Crystals that contain antimony: formation energy and mean nearest-neighbour distance

We calculated the formation energy and mean nearest-neighbour distance of 12 crystals that contain antimony with SevenNet-0, using SevenNet, and the results are listed below. The mean atomic mass in the table is not a calculated result. It follows directly from the formula.

```
crystal      structure  formation energy (eV/atom)  mean atomic mass (u)  mean nearest-neighbour distance (Å)
GaInSb2           C2/m                        0.02                 107.0                                2.900
GaSb         rock salt                        0.02                  95.7                                2.897
ScGeSbSe4        I-4m2                       -0.65                  79.3                                2.765
GaIn4Sb3As2         Cm                       -0.16                 104.4                                2.690
TiNi2Sb        Heusler                       -0.39                  71.8                                2.649
Si3Sb4            P6_3                        0.35                  81.6                                2.625
GaInSbAs           R3m                       -0.20                  95.3                                2.587
KCo2SbAs          I4mm                       -0.30                  70.7                                2.552
LiZr2SbO6       P4/mmm                       -2.30                  40.7                                2.223
SbO2F         P4_2/mmc                       -1.41                  43.2                                1.951
TaSbO5            P2/m                       -2.06                  54.7                                1.950
TaSbO5            Cmcm                       -1.96                  54.7                                1.916
```

On the whole, a higher formation energy goes with a higher mean atomic mass in this table. Expect some exceptions. The tendency does not hold for Si3Sb4 and GaIn4Sb3As2. The formation energy of Si3Sb4 is 0.35 eV/atom and that of GaIn4Sb3As2 is -0.16 eV/atom, but the mean atomic mass of Si3Sb4 (81.6 u) is lower than that of GaIn4Sb3As2 (104.4 u). We see the same kind of exception with KCo2SbAs and ScGeSbSe4. With -0.30 eV/atom, KCo2SbAs has a higher formation energy than ScGeSbSe4 at -0.65 eV/atom, but KCo2SbAs has a mean atomic mass of 70.7 u, which is lower than the 79.3 u found for ScGeSbSe4. The mean formation energy is -1.93 eV/atom for the 4 crystals that contain oxygen and -0.16 eV/atom for all others. Calculations of this kind do not tell us whether all of these crystals can actually be made. Some of them exist only on paper.